## Calculated band gap and minimum optical phonon frequency for crystals that contain boron

Below are band gap and minimum optical phonon frequency of 10 crystals that contain boron. None of the values is measured. They were computed in Quantum ESPRESSO 7.5 with rev-vdW-DF2.

| crystal | band gap (eV) | min. optical phonon at Γ (cm⁻¹) |
|---|---|---|
| B2SbN (P-6m2) | 0.00 | -289.1 |
| BSbN2 (P-3m1) | 1.54 | 12.7 |
| B2Te3 (R-3c) | 0.37 | 26.8 |
| B2S3 (R-3c) | 1.19 | 45.7 |
| GaBAsP (R3m) | 0.66 | 97.6 |
| B2PN (Amm2) | 0.28 | 120.6 |
| InBAsN (Amm2) | 0.75 | 120.7 |
| AlBAsN (Amm2) | 1.43 | 195.7 |
| BP (Fmm2) | 0.00 | 254.8 |
| BN (wurtzite) | 5.23 | 470.4 |

For minimum optical phonon frequency, BN leads with 470.4 cm⁻¹. B2SbN comes last with -289.1 cm⁻¹. There is no clear pattern between the minimum optical phonon frequency and the band gap in this data. Some phonon frequencies in the table are negative. These are imaginary frequencies. They mean the structure is not stable in this form.